**Computed mean nearest-neighbour distance and work function for a set of sheets that contain niobium**

For 8 sheets that contain niobium, the mean nearest-neighbour distance and work function are given in the following table. The values were obtained from calculations with r2SCAN+rVV10 in VASP.

\begin{tabular}{lrrr}
\hline
crystal & form & mean nearest-neighbour distance (Å) & work function (eV) \\
\hline
NbWMoS6 & 2 layers & 2.4129 & 6.04 \\
NbWS4 & 2 layers & 2.4195 & 6.08 \\
NbMoS4 & 2 layers & 2.4211 & 6.23 \\
NbWSe2S2 & 2 layers & 2.4584 & 5.73 \\
NbS2 & single layer & 2.4753 & 6.22 \\
NbSe2 & single layer & 2.6026 & 5.73 \\
NbWTe4 & single layer & 2.7401 & 5.11 \\
NbTe2 & single layer & 2.8122 & 5.18 \\
\hline
\end{tabular}

The largest mean nearest-neighbour distance in the table is found for NbTe2 (2.8122 Å), and the smallest mean nearest-neighbour distance for NbWMoS6 (2.4129 Å). As a rule, crystals with a larger mean nearest-neighbour distance are seen to have a smaller work function, although there are exceptions. The trend does not hold everywhere. Compared with NbWMoS6, NbMoS4 has a larger mean nearest-neighbour distance (2.4211 Å against 2.4129 Å), but its work function is larger (6.23 eV against 6.04 eV).